**Data set of formation energy and lattice parameter a for crystals of space group Cmmm**

Each row of the table is one of 6 crystals of space group Cmmm, and the columns give the formation energy and lattice parameter a. All values come from calculations with MS0, run in VASP.

```
crystal      formation energy (eV/atom)  a (Å)
Zr4CN3                            −1.63   6.53
Hf4CN3                            −1.62   6.41
Nb4CN3                            −0.88   6.27
Ti4CN3                            −1.62   6.03
Si4CN3                             0.56   5.91
TaNbAl10Pt4                       −0.69   5.73
```

The lattice parameter a and the formation energy tend to run in opposite directions here: a larger lattice parameter a usually comes with a lower formation energy. Nb4CN3 and Ti4CN3 go against this tendency. The lattice parameter a of Nb4CN3 (6.27 Å) is larger than that of Ti4CN3 (6.03 Å), yet its formation energy (−0.88 eV/atom) is higher than the formation energy of Ti4CN3 (−1.62 eV/atom).